For 10 crystals that contain strontium we have calculated the effective electron mass and band gap with TASK, and the runs were done in GPAW. The results are tabulated below. The geometries used here come from an earlier relaxation with PBEsol. The column of mean atomic mass comes from the chemical formula, not from the calculations. It should be kept in mind that calculations of this sort leave open whether all these crystals can be made, and that some are only hypothetical.

```
crystal            structure  mean atomic mass (u)  electron mass (mₑ)  band gap (eV)
Sr2ZrHfO6             P4/mmm                  54.1               0.546            4.8
SrZrO3      cubic perovskite                  45.4               0.530            4.7
SrS                rock salt                  59.8               0.420            3.9
Sr2ZrPbO6              Fm-3m                  57.0               0.361            3.6
BaSrHfTiO6              Pmm2                  54.7               0.778            3.5
BaSrZrPbO6             F-43m                  61.9               0.360            3.4
Sr3ZrTi2O9             P-3m1                  39.6               0.700            3.1
SrTiO3      cubic perovskite                  36.7               0.644            2.7
Sr2ZnN2               I4/mmm                  53.7               0.611            1.8
SrCdAsBr                Pmm2                  88.7               0.303            0.8
```

The largest effective electron mass in the table belongs to BaSrHfTiO6 (0.778 mₑ), and the smallest to SrCdAsBr (0.303 mₑ). Mean atomic mass and effective electron mass broadly run against each other here: a higher mean atomic mass usually comes with a smaller effective electron mass. BaSrHfTiO6 goes against this: its mean atomic mass is higher than that of SrZrO3 (54.7 u against 45.4 u), yet its effective electron mass is larger (0.778 mₑ against 0.530 mₑ). Averaged over the 3 crystals that contain titanium, the effective electron mass is 0.707 mₑ. For the remainder the average is 0.447 mₑ. Nearly matching mean atomic mass values, 54.1 u for Sr2ZrHfO6 and 54.7 u for BaSrHfTiO6, sit alongside a clear difference in effective electron mass, 0.546 mₑ against 0.778 mₑ.